**Effective electron mass and volume per atom for a set of crystals that contain oxygen**

Here you will find 10 crystals that contain oxygen with their effective electron mass and volume per atom, each value calculated using SCAN as implemented in VASP.

\begin{tabular}{lrr}
\hline
crystal & electron mass (mₑ) & volume per atom (Å³) \\
\hline
LuSbO4 (P2\_12\_12) & 0.4 & 12.4 \\
LaLuAl2O6 (P-3m1) & 0.4 & 12.3 \\
RbZn2BCl2O3 (R32) & 0.5 & 21.5 \\
YAuO2 (P6\_3/mmc) & 0.4 & 16.4 \\
LuTaO4 (P2\_1) & 1.8 & 11.5 \\
ZrAl2PbO6 (P4/mmm) & 0.7 & 10.1 \\
ScIn3O6 (Pc) & 0.3 & 12.1 \\
SiO2 (P3\_221) & 0.5 & 12.6 \\
TiSnO4 (Cc) & 3.9 & 23.7 \\
HfO2 (Pbcn) & 1.0 & 11.9 \\
\hline
\end{tabular}

The effective electron mass does not appear to depend in any clear way on the volume per atom for these crystals. Of all entries, TiSnO4 has the largest volume per atom (23.7 Å³) and ZrAl2PbO6 has the smallest volume per atom (10.1 Å³).